### Crystals that contain bismuth and their volume per atom and density

We consider here 7 crystals that contain bismuth, whose volume per atom and density were computed with LDA in CP2K and are listed in the table that follows. It should be borne in mind that the mean atomic mass follows from the formula rather than from the calculations.

```
crystal,structure,volume per atom (Å³),mean atomic mass (u),density (g/cm³)
BiSbSe3,Pnma,26.62,114,7.081
ScBi,rock salt,25.33,127,8.325
BiI3,R-3,40.42,147,6.056
BiVO4,I4_1/amd,14.05,54,6.381
ScBiTe3,R3m,30.46,127,6.943
NaBiO2,P6_3/mmc,18.52,66,5.917
NaBi2,cubic Laves,32.98,147,7.400
```

- In most cases, the crystal with the higher mean atomic mass of a given pair is also the one with the larger volume per atom.
- Compare ScBi with BiSbSe3. With 127 u against 114 u, ScBi has a higher mean atomic mass, yet its volume per atom of 25.33 Å³ is smaller than the 26.62 Å³ of BiSbSe3.
- The extremes of volume per atom are found in BiI3 (40.42 Å³) and BiVO4 (14.05 Å³).